Calculations with r2SCAN+D3(BJ) in the unnamed code yield the maximum gap near the Fermi level, change in volume per atom, distance to the site's neighbours and maximum atomic spin moment for 10 point defects in crystals that contain silicon. These values make up the table.

| crystal | crystal structure | defect | max. gap near the Fermi level (eV) | change in volume (%) | mean distance to neighbours (Å) | max. spin moment of an atom (μB) |
|---|---|---|---|---|---|---|
| Cd2SiGeO6 | R3 | Bi-doped, cell of 40 atoms | 1.04 | 4.94 | 2.1877 | 0.14 |
| ZnCu2SiSe4 | Pmn2_1 | Sb-doped, cell of 32 atoms | 0.65 | 2.99 | 2.6447 | 0.13 |
| In2Si2O7 | Fd-3m | As-doped, cell of 44 atoms | 1.06 | 5.03 | 2.3446 | 0.22 |
| ZrSiO4 | I4_1/amd | Sb-doped, cell of 48 atoms | 2.50 | 0.49 | 2.2373 | 0.27 |
| SiSe2 | Ibam | Sb-doped, cell of 48 atoms | 1.17 | 1.23 | 2.6148 | 0.20 |
| SiS2 | P2_1/c | 25% In | 2.44 | 2.88 | 2.4884 | 0.34 |
| SiO2 | C2/c | H-doped, cell of 36 atoms | 3.51 | 1.25 | 1.7666 | 0.14 |
| Si3N4 | P6_3/m | C-doped, cell of 42 atoms | 2.81 | 0.96 | 1.8053 | 0.40 |
| TiSiO4 | P-6m2 | Al-doped, cell of 36 atoms | 4.24 | 1.86 | 1.7348 | 0.14 |
| SiC | wurtzite | Li-doped, cell of 72 atoms | 1.58 | 0.66 | 2.0792 | 0.37 |

The maximum gap near the Fermi level ranges from 0.65 eV for Sb-doped ZnCu2SiSe4 to 4.24 eV for Al-doped TiSiO4. Where the distance to the site's neighbours is larger, the maximum gap near the Fermi level is usually smaller. The tendency does not hold for SiS2 with 25% In and Bi-doped Cd2SiGeO6. Although the distance to the site's neighbours is larger for SiS2 with 25% In, at 2.4884 Å compared with 2.1877 Å, its maximum gap near the Fermi level of 2.44 eV is larger than the 1.04 eV of Bi-doped Cd2SiGeO6.